This page collects calculated values of longitudinal speed of sound, phonon-limited resistivity at 300 K and lattice parameter a for 16 crystals of the CsCl type. All calculations were carried out in the unnamed code with r2SCAN.

```
crystal	longitudinal speed of sound (km/s)	resistivity from phonons at 300 K (μΩ cm)	a (Å)
CaCd	3.72	10.77	3.8171
YMg	4.88	31.46	3.8150
YAu	3.66	26.06	3.5848
LuAg	3.50	13.86	3.5374
LuAu	3.37	18.04	3.5042
LiMg	6.29	6.33	3.4295
YRh	4.55	6.25	3.4158
TaNb	4.48	16.38	3.3041
NbMo	5.91	4.45	3.2191
TaMo	4.96	4.70	3.2155
ScRu	5.52	6.69	3.1934
AlPd	5.65	7.35	3.0520
GaRu	5.89	10.70	2.9984
AlIr	5.41	3.29	2.9927
AlRh	6.60	4.18	2.9776
AlCo	7.71	3.47	2.8232
```

In general, the longitudinal speed of sound falls as the lattice parameter a rises, though not in every case. LiMg and AlIr run counter to this tendency. LiMg has the larger lattice parameter a of the two, 3.4295 Å against 2.9927 Å, but a higher longitudinal speed of sound, 6.29 km/s against 5.41 km/s. The series AlCo 7.71 km/s, AlRh 6.60 km/s, AlIr 5.41 km/s shows the longitudinal speed of sound decreasing steadily as one element moves down its group. For the 4 entries that contain aluminium, the longitudinal speed of sound averages 6.34 km/s. The corresponding mean for the other entries is 4.73 km/s.